For 15 crystals that contain rhenium, we calculated the densities of states near the Fermi level with rev-vdW-DF2 as implemented in VASP. The calculations used structures that had previously been relaxed with PBE+D3(BJ). Unlike the other columns, the mean atomic mass was not calculated but taken from the formula.

| crystal | DOS within 0.2 eV of the Fermi level (states/eV per atom) | mean atomic mass (u) |
|---|---|---|
| ReMoSe2S2 (P3m1) | 0.49 | 84.0 |
| ReMoSeS3 (P3m1) | 0.42 | 76.2 |
| ReMoSe4 (P-6m2) | 0.55 | 99.7 |
| ReMoSe2S2 (Cm) | 0.42 | 84.0 |
| NbReSeS3 (P3m1) | 0.78 | 75.7 |
| ReWTe2S2 (P-6m2) | 0.39 | 114.9 |
| ReSeS (P6_3mc) | 0.73 | 99.1 |
| ReMoSe2S2 (P-6m2) | 0.39 | 84.0 |
| HfReSe2S2 (P3m1) | 0.54 | 97.8 |
| ReWSe4 (P-6m2) | 0.56 | 114.3 |
| Re2TeSeS2 (P3m1) | 0.80 | 107.2 |
| Re2SeS3 (P3m1) | 0.78 | 91.3 |
| ReSnTe2S2 (P-6m2) | 0.57 | 104.0 |
| ReWSeS3 (P3m1) | 0.56 | 90.9 |
| ReMoS4 (Cm) | 0.44 | 68.4 |

Despite a similar mean atomic mass, 99.1 u for ReSeS and 97.8 u for HfReSe2S2, the two crystals differ clearly in density of states near the Fermi level: 0.73 states/eV per atom against 0.54 states/eV per atom. We find no clear link between the mean atomic mass and the density of states near the Fermi level in this set. A mean density of states near the Fermi level of 0.45 states/eV per atom is found for the 6 crystals that contain molybdenum, while the other crystals average 0.63 states/eV per atom.